Density and volume per atom for crystals that contain gold

For 9 crystals that contain gold, I calculated the density and volume per atom with SevenNet-0, using SevenNet. The values are collected below. Note that the mean atomic mass column comes from the chemical formula, not from the calculations.

| crystal | mean atomic mass (u) | density (g/cm³) | volume per atom (Å³) |
|---|---|---|---|
| Na4CuAuP2 (C2/m) | 52 | 4.12 | 20.88 |
| ZnAuP3 (C2/m) | 71 | 6.23 | 18.93 |
| CaCuAuSn2 (P2/c) | 108 | 7.65 | 23.37 |
| CdNiAu3Se4 (P-43m) | 120 | 7.69 | 25.88 |
| LaAuSi (I4_1md) | 121 | 8.57 | 23.51 |
| CuAuSn4Bi4 (C2) | 157 | 9.33 | 27.97 |
| Ni2AuSi (Heusler) | 86 | 11.13 | 12.77 |
| FeCoAuPd (Pmmm) | 105 | 12.19 | 14.24 |
| Au2Pb (cubic Laves) | 200 | 14.94 | 22.28 |

Ni2AuSi shows the smallest volume per atom (12.77 Å³), and CuAuSn4Bi4 the largest (27.97 Å³). Crystals with a higher mean atomic mass tend to have a larger volume per atom as well, although the trend is not strict. This does not hold for Au2Pb and CdNiAu3Se4. Although the mean atomic mass of Au2Pb is higher (200 u compared with 120 u), its volume per atom is smaller (22.28 Å³ compared with 25.88 Å³). For the 3 crystals that contain copper, the volume per atom averages 24.07 Å³. The remaining crystals average 19.60 Å³.